### Table of density and band gap: crystals of space group Pmmn

Calculated with optB88-vdW in SIESTA: density and band gap of 9 crystals of space group Pmmn. The mean atomic mass is not a calculated result. It follows from the formula.

```
crystal	density (g/cm³)	mean atomic mass (u)	band gap (eV)
MgCdO2	6.0	42.18	1.1
NiPdSi2	6.8	55.32	0.0
NiSi	6.0	43.39	0.0
HfBrN	7.1	90.80	2.1
NiSBr	4.7	56.89	0.0
CoPdSi2	6.9	55.38	0.0
AlClO	2.9	26.14	5.4
AlIO	4.7	56.63	1.9
HfTiO4	7.6	48.39	2.2
```

Split the table into the 4 crystals that contain oxygen and the rest. The mean band gap is 2.7 eV in the first group and 0.4 eV in the second. No clear link between band gap and mean atomic mass appears here.